### Table of mean nearest-neighbour distance and Poisson's ratio, crystals of space group I-4

Calculated mean nearest-neighbour distance and Poisson's ratio for 8 crystals of space group I-4 follow. Method: MACE-MPA-0, program: MACE.

| crystal | mean nearest-neighbour distance (Å) | Poisson's ratio |
|---|---|---|
| MgHgGe2As4 | 2.5278 | 0.35 |
| MgHgPb2As4 | 2.6767 | 0.40 |
| GeSnS4 | 2.2762 | 0.24 |
| Ga4SiGeSe2 | 2.4443 | 0.32 |
| NaGa2AgSe4 | 2.5280 | 0.36 |
| Al4SbAs2P | 2.4481 | 0.30 |
| MgHgSn2As4 | 2.6552 | 0.37 |
| HfWS4 | 2.2892 | 0.33 |

A higher Poisson's ratio generally goes with a larger mean nearest-neighbour distance, though not in every case. The tendency does not hold for HfWS4 and Al4SbAs2P. Despite a higher Poisson's ratio (0.33 against 0.30), HfWS4 has a smaller mean nearest-neighbour distance, 2.2892 Å against 2.4481 Å.

In the series MgHgGe2As4 0.35, MgHgSn2As4 0.37, MgHgPb2As4 0.40, each step down the group gives a higher value of Poisson's ratio. The highest Poisson's ratio in the table belongs to MgHgPb2As4 (0.40), the lowest to GeSnS4 (0.24). Calculations like these say nothing about synthesis. Some of the crystals listed exist only on paper.